# Crystals of space group P4/nmm that contain fluorine, density and lattice parameter a

The numbers in this table are calculated, not measured: density and lattice parameter a for 17 crystals of space group P4/nmm that contain fluorine, from PET-OMat-S runs in UPET. Mean atomic mass comes straight from the formula, not from the calculations.

```
crystal  density (g/cm³)  mean atomic mass (u)  a (Å)
BaCdSbF            6.054                  97.6   4.66
BaAlGeF            4.656                  64.0   4.28
SrBrF              4.546                  62.2   4.26
SrClF              3.845                  47.4   4.17
PbClF              6.857                  87.2   4.13
SrAgSF             5.301                  61.6   4.12
SmCoSbF            8.158                  87.5   4.08
SrZnPF             4.523                  50.7   4.06
LaOF               5.891                  58.0   4.04
SnClF              4.727                  57.7   4.03
CaFeAsF            4.946                  47.5   3.92
CaClF              2.961                  31.5   3.92
YOF                5.028                  41.3   3.86
SmCoAsF            8.028                  75.8   3.85
SrAgOF             5.983                  57.6   3.83
CaFePF             4.058                  36.5   3.83
SmCoPF             7.414                  64.8   3.70
```

Roughly speaking, density follows mean atomic mass: a higher mean atomic mass mostly goes with a higher density. Not every pair follows it. For BaAlGeF the mean atomic mass is 64.0 u and for SrAgOF it is 57.6 u, but the density of BaAlGeF (4.656 g/cm³) is lower than that of SrAgOF (5.983 g/cm³). The lower density of BaAlGeF comes from its atoms taking up more room: 22.8 Å³ per atom for BaAlGeF, 16.0 Å³ for SrAgOF. That outweighs the heavier atoms, since density is mean atomic mass over volume per atom.